**Table of maximum gap near the Fermi level and defect formation energy for magnesium vacancies**

The following table gives the maximum gap near the Fermi level and defect formation energy for 11 magnesium vacancies. The values are results of PBEsol calculations run in SIESTA 5.4.2.

```
crystal,crystal structure,defect,max. gap near the Fermi level (eV),defect formation energy (eV)
MgZn3O4,Amm2,"Mg vacancy, cell of 31 atoms",1.222,8.434
MgCd3Te2Se2,Pm,"Mg vacancy, cell of 31 atoms",0.600,3.556
MgHgSe2,Cm,"Mg vacancy, +2% biaxial strain in the (10-10) plane, cell of 35 atoms",0.486,4.546
MgO,rock salt,"Mg vacancy, cell of 31 atoms",4.497,8.782
MgCdTe2,P3m1,"Mg vacancy, cell of 35 atoms",1.370,3.817
Mg3Pb2As2O2,I4/mmm,"Mg vacancy (4-fold site), cell of 35 atoms",0.416,5.948
MgZnTe2,P3m1,"Mg vacancy, cell of 35 atoms",1.409,3.240
MgZnO2,Cm,"Mg vacancy (site 2 of 3), cell of 35 atoms",1.978,8.712
MgTaNbO6,P-42_1m,"Mg vacancy, cell of 35 atoms",2.506,8.831
Mg3CdF8,Cmmm,"Mg vacancy (site 1 of 2), cell of 23 atoms",5.128,12.410
MgGaInO4,R3m,"Mg vacancy, cell of 27 atoms",1.635,9.350
```

Among the entries, the Mg vacancy in Mg3CdF8 has the highest defect formation energy, at 12.410 eV, and the Mg vacancy in MgZnTe2 has the lowest defect formation energy, at 3.240 eV. In general, the maximum gap near the Fermi level is larger where the defect formation energy is higher. The trend does not hold for all pairs. The defect formation energy of the Mg vacancy in Mg3Pb2As2O2 is higher than that of the Mg vacancy in MgZnTe2 (5.948 eV against 3.240 eV), but its maximum gap near the Fermi level is smaller (0.416 eV against 1.409 eV). The crystals the Mg vacancy in MgO and the Mg vacancy in MgTaNbO6 have nearly the same defect formation energy (8.782 eV and 8.831 eV) but clearly different values of maximum gap near the Fermi level (4.497 eV and 2.506 eV). Only neutral defects are treated, and the pure elements serve as the reservoir for exchanged atoms.